For this table we took 6 point defects in crystals that contain nitrogen and ran PET-OMat-S calculations in UPET to get their change in volume per atom and distance to the site's neighbours.

| crystal | crystal structure | defect | change in volume (%) | mean distance to neighbours (Å) |
|---|---|---|---|---|
| ZrN | NiAs type | 25% Hf | −0.9 | 2.2759 |
| ZrHf3N4 | Pm-3m | 12.5% C | 1.1 | 2.2593 |
| Al2PN | P3m1 | 25% Sn, −2% biaxial strain in the (0001) plane | 5.6 | 2.6257 |
| Ge3N4 | I-43d | 12.5% C | 2.0 | 1.9086 |
| YSc7N8 | C2/m | 12.5% O | −0.3 | 2.3402 |
| Sc3Al2N5 | R-3m | 16.7% Hf | 0.4 | 2.2273 |

Between distance to the site's neighbours and change in volume per atom we found no clear relation in this table. The largest distance to the site's neighbours in the table belonged to Al2PN with 25% Sn (2.6257 Å), and the smallest distance to the site's neighbours belonged to Ge3N4 with 12.5% C (1.9086 Å).